The distance to the site's neighbours, substitution energy, density of states near the Fermi level and change in volume per atom of bromine-doped crystals, as calculated

The table below gives the distance to the site's neighbours, substitution energy, density of states near the Fermi level and change in volume per atom of 6 bromine-doped crystals, as calculated with HSE06 in the unnamed code.

```
crystal  crystal structure                      defect  mean distance to neighbours (Å)  substitution energy (eV)  DOS within 0.4 eV of the Fermi level (states/eV per atom)  change in volume (%)
PdTe             NiAs type  Br-doped, cell of 32 atoms                           2.8993                       0.4                                                       0.42                 0.002
CuAsS                 Pnma  Br-doped, cell of 24 atoms                           2.6269                       1.0                                                       0.11                 2.609
HfC              rock salt  Br-doped, cell of 32 atoms                           2.5470                       2.5                                                       0.16                 3.530
Nb3Se4              P6_3/m  Br-doped, cell of 42 atoms                           2.8031                       1.1                                                       0.24                 0.734
RuO2              P4_2/mnm  Br-doped, cell of 24 atoms                           2.2641                       4.0                                                       0.24                 5.725
MoP2                Cmc2_1  Br-doped, cell of 36 atoms                           2.3787                       2.7                                                       0.13                 1.435
```

The distance to the site's neighbours and the substitution energy broadly run in opposite directions: the crystals with a larger distance to the site's neighbours mostly have a lower substitution energy. Against this tendency, Br-doped Nb3Se4 has a larger distance to the site's neighbours than Br-doped CuAsS (2.8031 Å against 2.6269 Å) and still a higher substitution energy (1.1 eV against 1.0 eV). The largest distance to the site's neighbours in the table is found for Br-doped PdTe (2.8993 Å), and the smallest for Br-doped RuO2 (2.2641 Å).